We calculated the volume per atom, density and formation energy of 19 crystals that contain germanium. The method was PBEsol, and the program was GPAW. The mean atomic mass is given for reference. It is obtained from the formula, not from the calculations.

| crystal | volume per atom (Å³) | mean atomic mass (u) | density (g/cm³) | formation energy (eV/atom) |
|---|---|---|---|---|
| HfW2GeO8 (Immm) | 10.983 | 62.2 | 9.41 | −2.192 |
| TiPtSiGe (P2_1) | 15.697 | 85.9 | 9.09 | −0.596 |
| CeYCu4Si2Ge2 (P4mm) | 16.145 | 68.5 | 7.04 | −0.589 |
| Ir4Si3Ge (R3) | 13.518 | 115.7 | 14.21 | −0.513 |
| Ni3PdPt2SiGe2 (Pm) | 13.264 | 94.0 | 11.77 | −0.486 |
| NbWSi3Ge (Pm) | 14.288 | 72.3 | 8.40 | −0.425 |
| ZrCo5RuGe6 (Cmm2) | 13.230 | 71.0 | 8.91 | −0.396 |
| Co4SiGe3 (R3) | 11.641 | 60.2 | 8.59 | −0.387 |
| Ge2Sn4Se3S3 (P2/m) | 23.311 | 79.4 | 5.66 | −0.369 |
| TiVGe2 (Immm) | 14.793 | 61.0 | 6.85 | −0.362 |
| Ge3Sn2Se5 (C2/m) | 23.340 | 85.0 | 6.05 | −0.316 |
| Mg3CdGe2 (Pn-3m) | 21.692 | 55.1 | 4.22 | −0.189 |
| Li2Ge5 (P4/mbm) | 16.459 | 53.9 | 5.43 | −0.110 |
| MgGeAsP (R3m) | 23.675 | 50.7 | 3.56 | −0.078 |
| GePbN2O (Cm) | 16.478 | 64.8 | 6.53 | 0.015 |
| Ge11Sn (Cm) | 23.874 | 76.5 | 5.32 | 0.018 |
| V4Ge5Sn (Imm2) | 17.101 | 68.6 | 6.66 | 0.094 |
| Si3Ge6SnPb2 (Cm) | 25.502 | 87.8 | 5.71 | 0.162 |
| RuGe (P6_3/mmc) | 18.134 | 86.8 | 7.95 | 0.272 |

Density and volume per atom tend to move in opposite directions. Where the density is higher, the volume per atom is usually smaller. The trend does not hold for Si3Ge6SnPb2 and Mg3CdGe2. Si3Ge6SnPb2 has a higher density than Mg3CdGe2 (5.71 g/cm³ and 4.22 g/cm³). Its volume per atom of 25.502 Å³ is still larger than the 21.692 Å³ of Mg3CdGe2. Si3Ge6SnPb2 is denser than Mg3CdGe2, although it has the larger volume per atom. The reason is the mean atomic mass. It is 87.8 u for Si3Ge6SnPb2 and 55.1 u for Mg3CdGe2. Since density is mean atomic mass over volume per atom, the heavier atoms of Si3Ge6SnPb2 outweigh its larger volume. Ir4Si3Ge and Co4SiGe3 likewise depart from the tendency. Of the two, Ir4Si3Ge has the higher density (14.21 g/cm³ against 8.59 g/cm³). Its volume per atom (13.518 Å³) is still larger than that of Co4SiGe3 (11.641 Å³). The larger volume per atom of Ir4Si3Ge does not make it the less dense crystal. Its atoms are heavier on average, with 115.7 u against 60.2 u for Co4SiGe3. This difference in mass fully accounts for the higher density of Ir4Si3Ge. The volume per atom of Si3Ge6SnPb2 is the largest in this set, at 25.502 Å³. At the other end, HfW2GeO8 has a volume per atom of 10.983 Å³. Of the crystals listed, 5 contain tin. These have a mean volume per atom of 22.626 Å³, compared with 15.714 Å³ for the remainder.